Entries: 15 films that contain oxygen. For each, electron affinity, band gap and ionisation energy as calculated with PBE (CP2K). Geometry from a prior relaxation with PBEsol.

<table>
<tr><th>crystal</th><th>crystal structure</th><th>film</th><th>electron affinity (eV)</th><th>band gap (eV)</th><th>ionisation energy (eV)</th></tr>
<tr><td>LaYO3(010)</td><td>C2/m</td><td>7.6 Å</td><td>1.297</td><td>2.79</td><td>4.082</td></tr>
<tr><td>ZrSeO(001)</td><td>P2_13</td><td>11.6 Å</td><td>3.031</td><td>1.47</td><td>4.503</td></tr>
<tr><td>MgZnO2(010)</td><td>C2/m</td><td>6.0 Å</td><td>3.959</td><td>0.99</td><td>4.951</td></tr>
<tr><td>MgGaInO4(11-20)</td><td>R3m</td><td>8.4 Å</td><td>4.225</td><td>1.83</td><td>6.053</td></tr>
<tr><td>SrTiO3(100)</td><td>I4/mcm</td><td>8.2 Å</td><td>3.642</td><td>2.49</td><td>6.130</td></tr>
<tr><td>BaTaSbO6(11-20)</td><td>P312</td><td>5.4 Å</td><td>3.826</td><td>2.54</td><td>6.366</td></tr>
<tr><td>ZnGa2S3O(101)</td><td>–</td><td>9 Å, O at the surface</td><td>4.132</td><td>2.34</td><td>6.475</td></tr>
<tr><td>ScInO3(001)</td><td>C2/m</td><td>13.1 Å</td><td>3.672</td><td>2.81</td><td>6.485</td></tr>
<tr><td>ZrHfO4(100)</td><td>I-4m2</td><td>6.0 Å</td><td>2.925</td><td>3.68</td><td>6.605</td></tr>
<tr><td>Al2O3(001)</td><td>C2/m</td><td>16.4 Å</td><td>3.972</td><td>2.81</td><td>6.782</td></tr>
<tr><td>Mg2SnO4(010)</td><td>Pbam</td><td>9.8 Å</td><td>3.829</td><td>2.97</td><td>6.796</td></tr>
<tr><td>ZrTiO4(100)</td><td>Pmn2_1</td><td>5.8 Å</td><td>3.542</td><td>4.11</td><td>7.648</td></tr>
<tr><td>YTaO4(010)</td><td>P2/c</td><td>16.3 Å</td><td>3.507</td><td>4.14</td><td>7.648</td></tr>
<tr><td>LuTaO4(010)</td><td>P2/c</td><td>16.2 Å</td><td>3.605</td><td>4.13</td><td>7.733</td></tr>
<tr><td>ScTaO4(110)</td><td>I4_1md</td><td>4.8 Å</td><td>3.621</td><td>4.36</td><td>7.978</td></tr>
</table>

Where the band gap is larger, the ionisation energy is mostly higher too. LaYO3(010) vs MgGaInO4(11-20): the band gap of LaYO3(010) is larger (2.79 eV vs 1.83 eV), its ionisation energy lower (4.082 eV vs 6.053 eV). Contrary to the trend. The band gap of LaYO3(010) (2.79 eV) is close to that of Al2O3(001) (2.81 eV), but their ionisation energy values are 4.082 eV and 6.782 eV. Mean band gap: 3.79 eV for the 4 crystals that contain tantalum, 2.57 eV for the others. The largest band gap belongs to ScTaO4(110) (4.36 eV) and the smallest to MgZnO2(010) (0.99 eV).